The following table gives calculated values for 16 films with (110) faces: the density of states near the Fermi level and work function, obtained with r2SCAN+rVV10 in VASP 6.6.1. Before these calculations, the structures had been relaxed with r2SCAN.

```
crystal	crystal structure	film	DOS within 0.2 eV of the Fermi level (states/eV per atom)	work function (eV)
MgGaNi2(110)	Heusler	8.3 Å	0.48	4.375
Al3Ru2(110)	I4/mmm	4.3 Å	0.81	4.692
CdO(110)	rock salt	9.9 Å	0.13	5.043
FeSi(110)	CsCl type	13.5 Å	0.28	5.043
Mg4Ni3(110)	C2/m	11.4 Å	0.63	3.683
PtSn4(110)	Ccce	5.6 Å	0.38	4.515
WSi2(110)	I4/mmm	4.5 Å	0.62	4.431
NiPdSi2(110)	Pmm2	6.8 Å	0.31	4.883
TiTaSi4(110)	F222	6.2 Å	0.58	4.294
TaC(110)	zinc blende	17.0 Å	0.32	4.192
RhO2(110)	rutile	6.3 Å	0.73	6.662
ScS(110)	rock salt	5.5 Å	0.60	2.812
HfTiN2(110)	P4/mmm	8.8 Å	0.46	2.230
Cr2In(110)	I4/mmm	8.5 Å	0.60	4.805
Ta(110)	bcc	9.3 Å	1.22	5.009
WAs(110)	I4_1md	3.5 Å	0.83	4.582
```

Comparing the density of states near the Fermi level with the work function, no clear pattern appears in these data.